Crystals of space group P4/mmm: calculated Fermi velocity, formation energy and mean nearest-neighbour distance

Listed below are 18 crystals of space group P4/mmm together with their Fermi velocity, formation energy and mean nearest-neighbour distance, as calculated with PBE in VASP. Unlike the other columns, the mean atomic mass is not calculated but read off from the formula.

| crystal | mean atomic mass (u) | mean Fermi velocity (×10⁵ m/s) | formation energy (eV/atom) | mean nearest-neighbour distance (Å) |
|---|---|---|---|---|
| LiCuF2 | 27.1 | 2.02 | -1.7962 | 2.06 |
| Ti2PN | 35.2 | 5.12 | -0.9952 | 2.33 |
| MgTiPd2 | 71.3 | 3.14 | -0.6213 | 2.74 |
| TiPtSi2 | 74.8 | 4.30 | -0.5668 | 2.68 |
| InAgO2 | 63.7 | 8.44 | -0.5291 | 2.22 |
| TaVC2 | 64.0 | 5.11 | -0.5245 | 2.17 |
| AlGaNi2 | 53.5 | 6.88 | -0.5138 | 2.52 |
| Al2RhMo | 63.2 | 5.40 | -0.4976 | 2.66 |
| NbVC2 | 42.0 | 4.98 | -0.4866 | 2.17 |
| NbMoN2 | 54.2 | 5.29 | -0.4669 | 2.20 |
| Ti2ZnPd | 66.9 | 2.59 | -0.3299 | 2.73 |
| AgInTe2 | 119.5 | 7.42 | -0.1525 | 3.01 |
| TiAl2W | 71.4 | 3.32 | -0.1461 | 2.76 |
| Mn2ZnPd | 70.4 | 4.71 | -0.0552 | 2.66 |
| VRuN2 | 45.0 | 2.65 | -0.0500 | 2.11 |
| TiAg3 | 92.9 | 3.63 | 0.0444 | 2.88 |
| CuHg2Ir | 164.2 | 6.07 | 0.4108 | 2.80 |
| W2SiN | 102.4 | 4.24 | 0.8634 | 2.36 |

No clear connection between the Fermi velocity and the mean nearest-neighbour distance emerges from these data. In this set, no crystal exceeds InAgO2 in Fermi velocity (8.44 ×10⁵ m/s), and none falls below LiCuF2 (2.02 ×10⁵ m/s). The 3 crystals that contain silver have a mean Fermi velocity of 6.50 ×10⁵ m/s, the others one of 4.39 ×10⁵ m/s.